This table contains 17 point defects in crystals that contain iron with their maximum atomic spin moment and density of states near the Fermi level, calculated with PBE in VASP.

| crystal | crystal structure | defect | max. spin moment of an atom (μB) | DOS within 0.4 eV of the Fermi level (states/eV per atom) |
|---|---|---|---|---|
| Fe3CoB4 | Pm | 6.25% P | 1.4 | 0.75 |
| ScTaFeCo | P4mm | Co-on-Ta antisite, cell of 32 atoms | 1.6 | 0.72 |
| ZrNbFe4 | F-43m | Nb-on-Fe antisite, cell of 24 atoms | 1.7 | 1.17 |
| Al2Fe3Mo3C2 | P-4m2 | 8.33% Cr | 1.8 | 0.85 |
| FeMoAs2 | Pmn2_1 | 25% W | 2.0 | 0.69 |
| Mn3Fe3Ge2 | Amm2 | 16.7% Co | 2.0 | 0.95 |
| Fe3P | I-4 | 25% S | 2.3 | 0.92 |
| ScFeGe | P-62m | Ge vacancy (next to 3 Fe and 6 Sc), cell of 26 atoms | 2.3 | 0.97 |
| Fe3Sn | P6_3/mmc | 25% Zn | 2.3 | 0.72 |
| ErYFe4 | F-43m | Lu-doped, cell of 24 atoms | 2.4 | 1.47 |
| Fe5Co | Cmmm | 11.1% Ni | 2.5 | 0.94 |
| Fe2Ni3 | R-3m | Ni vacancy (next to 12 Ni), cell of 34 atoms | 2.5 | 1.22 |
| Mn2FeCo | P4mm | 12.5% Ni | 2.6 | 1.09 |
| FeNi | R-3m | Fe-on-Ni antisite, cell of 32 atoms | 2.6 | 1.06 |
| Fe2AsI | – | 25% Te, sheet | 2.7 | 0.62 |
| Fe4Co3Ni | P4/mmm | 8.33% Cu | 2.8 | 0.93 |
| Fe3Co2Pt | P2/m | 25% Ni | 2.8 | 0.86 |

The largest value of density of states near the Fermi level belongs to Lu-doped ErYFe4 (1.47 states/eV per atom), the smallest to Fe2AsI with 25% Te (0.62 states/eV per atom). There is no evident relation between maximum atomic spin moment and density of states near the Fermi level among these crystals.